### Calculated transverse speed of sound, lattice parameter a and maximum zone-centre phonon frequency without LO shift for crystals of space group Pmm2 that contain arsenic

The table lists transverse speed of sound, lattice parameter a and maximum zone-centre phonon frequency without LO shift for 9 crystals of space group Pmm2 that contain arsenic. All values were calculated at the LDA level with CP2K.

```
crystal        transverse speed of sound (km/s)  a (Å)  max. phonon at Γ, no LO shift (cm⁻¹)
GaInBiAs                                  1.897   4.30                                217.50
AlGaIn2Bi2As2                             1.993   4.30                                310.13
GaIn3Sb2As2                               2.108   4.35                                228.62
GaInSbAs                                  2.287   4.25                                231.24
In3BAs2P2                                 2.371   3.89                                590.59
AlInAsP                                   2.918   4.04                                406.65
Al4SbAsP2                                 3.546   3.99                                407.18
Al3BAs2P2                                 4.005   3.70                                611.72
B4SbAsP2                                  5.330   3.33                                746.77
```

B4SbAsP2 has the highest maximum zone-centre phonon frequency without LO shift here (746.77 cm⁻¹). GaInBiAs has the lowest (217.50 cm⁻¹). Crystals with a larger lattice parameter a mostly have a lower maximum zone-centre phonon frequency without LO shift. AlGaIn2Bi2As2 and GaInSbAs go against this tendency. AlGaIn2Bi2As2 has the larger lattice parameter a (4.30 Å against 4.25 Å), but its maximum zone-centre phonon frequency without LO shift is higher (310.13 cm⁻¹ against 231.24 cm⁻¹). 3 crystals in the table contain boron. Their mean maximum zone-centre phonon frequency without LO shift is 649.69 cm⁻¹, compared with 300.22 cm⁻¹ for the remaining ones.